Crystals of three elements: elastic constant C11 and elastic constant C12

15 crystals of three elements, each with its elastic constant C11 and elastic constant C12. The numbers come from my PBE calculations in Quantum ESPRESSO 7.5.

```
crystal                    C11 (GPa)  C12 (GPa)
TiNbN2 (P-6m2)                 521.1        167
MgNi3C (Pm-3m)                 320.4        109
SnSiO4 (F-43m)                 119.0         97
HfSiC2 (P3m1)                  289.5         89
ScInN2 (P-4m2)                 219.6         66
BaPbO2 (P4/mmm)                122.6         57
Pb3SeS2 (I4/mmm)                87.3         49
Al5As3P2 (R3m)                 137.6         45
Al4SbAs3 (P-43m)                95.5         45
Y2MgSe4 (spinel)                70.0         44
RbMgF3 (cubic perovskite)      109.8         42
La3InC (Pm-3m)                 106.3         31
Ge2PbS3 (P-3m1)                107.4         24
RbCaF3 (cubic perovskite)       99.9         21
PtSn3S8 (R-3m)                  73.2         21
```

Where the elastic constant C11 is higher, the elastic constant C12 is mostly higher as well. Compare RbMgF3 and Pb3SeS2. The elastic constant C11 of RbMgF3 is higher (109.8 GPa against 87.3 GPa), but its elastic constant C12, 42 GPa, is lower than that of Pb3SeS2, 49 GPa.